# Band gaps across a set of crystals of space group Cc

We have now calculated the band gaps for 10 crystals of space group Cc, using B3LYP in VASP 6.6.1, and the results are collected in the table. For the geometry, we relied on structures relaxed earlier with PBEsol. We did not calculate the mean atomic mass. It is simply worked out from the formula.

```
crystal,band gap (eV),mean atomic mass (u)
SiGeN2O,5.785,29
Si2GeN4,5.420,26
Ge2SiN4,4.359,33
RbCdH2I3O,4.047,75
HfSi2N4,3.537,42
Ga2SeS2,2.445,57
SiGeP2O,2.385,36
Ga2TeSeS,2.227,76
Ga2Te2Se,2.116,95
SiGeAs2O,1.920,53
```

As a rough rule here, the higher the mean atomic mass, the smaller the band gap. Compare RbCdH2I3O with SiGeP2O. The mean atomic mass is higher for RbCdH2I3O (75 u against 36 u), but the band gap of RbCdH2I3O is larger (4.047 eV against 2.385 eV). The same happens with Ga2TeSeS and SiGeAs2O. At 76 u, Ga2TeSeS has the higher mean atomic mass (53 u for SiGeAs2O), and still its band gap of 2.227 eV is larger than the 1.920 eV found for SiGeAs2O. For the 4 crystals that contain nitrogen, the band gap comes to 4.775 eV on average, against 2.523 eV for the remaining ones. The band gap ranges from 1.920 eV for SiGeAs2O up to 5.785 eV for SiGeN2O. For SiGeN2O 5.785 eV, SiGeP2O 2.385 eV, SiGeAs2O 1.920 eV, with one element swapped for the next one down the group, the band gap decreases step by step.

Calculations of this kind don't show whether all of these crystals can be made, and some of them exist only on paper.